**Crystals that contain silicon, computed band gap and reflectance at 589 nm**

The table lists band gap and reflectance at 589 nm for 17 crystals that contain silicon, calculated with PBEsol in GPAW.

```
crystal             structure  band gap (eV)  reflectance at 589 nm (%)
MgSiO3                   Cmcm            4.9                          9
SiN2                     Pa-3            5.1                         17
GeSiO3       cubic perovskite            2.4                         24
CaAu2SiS4                I222            0.9                         27
Si2PN3                   P2_1            1.8                         28
CaAgAuSiS4                 C2            0.5                         28
ZnCuAgSiSe4               I-4            0.3                         29
CdCu2SiTe4              I-42m            0.4                         35
RuSi2                  P4/mmm            0.0                         38
FeRuSi4                P4/mmm            0.0                         42
FeRuSi4                  Pmma            0.0                         43
FeSi2                  P4/mmm            0.0                         44
Hf5Si3               P6_3/mcm            0.0                         50
Mo3Si4Ge2                  C2            0.0                         51
Ti5Si3               P6_3/mcm            0.0                         54
Mo3SiGe5                   C2            0.0                         54
Nb3Si                   Pm-3n            0.0                         57
```

Crystals with a larger band gap mostly have a lower reflectance at 589 nm. An exception: SiN2 has a larger band gap than MgSiO3 (5.1 eV, 4.9 eV), while its reflectance at 589 nm of 17 % is higher than the 9 % of MgSiO3. The highest reflectance at 589 nm in the table belongs to Nb3Si (57 %), the lowest to MgSiO3 (9 %).